The following table holds the change in volume per atom, distance to the site's neighbours and substitution energy of 14 silicon-doped crystals that contain nitrogen. All values come from calculations with PBEsol in VASP.

```
crystal     crystal structure                                                                defect  change in volume (%)  mean distance to neighbours (Å)  substitution energy (eV)
GaIn5As2N4               P31m                                            Si-doped, cell of 36 atoms                -0.303                            2.497                      1.53
AlBN2                    P3m1    Si-doped, −1% biaxial strain in the (0001) plane, cell of 36 atoms                 1.240                            1.826                      1.45
Al2PN                    P3m1                                            Si-doped, cell of 36 atoms                -0.015                            2.349                      2.23
Ga5InN6                  P3m1                                            Si-doped, cell of 36 atoms                -0.331                            1.793                     -0.28
Sc2AlN3                 P-3m1                                            Si-doped, cell of 24 atoms                -1.431                            2.016                      1.31
AlGaIn2N4                P3m1                                            Si-doped, cell of 32 atoms                 0.054                            1.839                      1.47
Ga2InN3                  P3m1                                            Si-doped, cell of 36 atoms                -0.249                            1.807                     -0.40
InAlN2                   P3m1                                            Si-doped, cell of 32 atoms                 0.070                            1.837                      1.50
Sc5InN6                 P-3m1                                            Si-doped, cell of 36 atoms                 3.530                            2.482                      6.52
AlGaAsN                  P3m1                                            Si-doped, cell of 32 atoms                -0.226                            2.295                      0.48
YSc4GaN6                 P2/m                                            Si-doped, cell of 24 atoms                 8.448                            2.627                      4.81
InN                  wurtzite  Si-doped, −1.5% biaxial strain in the (0001) plane, cell of 36 atoms                 2.434                            2.448                      3.44
Al2GaInN4               P-42m                                            Si-doped, cell of 32 atoms                 0.131                            1.792                      1.55
Al3AsPN                  P3m1                                            Si-doped, cell of 24 atoms                 0.652                            2.360                      2.31
```

- Crystals with a larger change in volume per atom mostly have a higher substitution energy as well.
- Si-doped AlBN2 departs from this tendency. Its change in volume per atom is larger than that of Si-doped Al2PN (1.240 % against -0.015 %), but its substitution energy is lower (1.45 eV against 2.23 eV).
- The 3 crystals that contain scandium have a mean change in volume per atom of 3.516 %, and the others have one of 0.314 %.
- The change in volume per atom spans from -1.431 % for Si-doped Sc2AlN3 to 8.448 % for Si-doped YSc4GaN6.

Each defect is neutral, and its energy takes the pure elements as the source and sink of the exchanged atoms.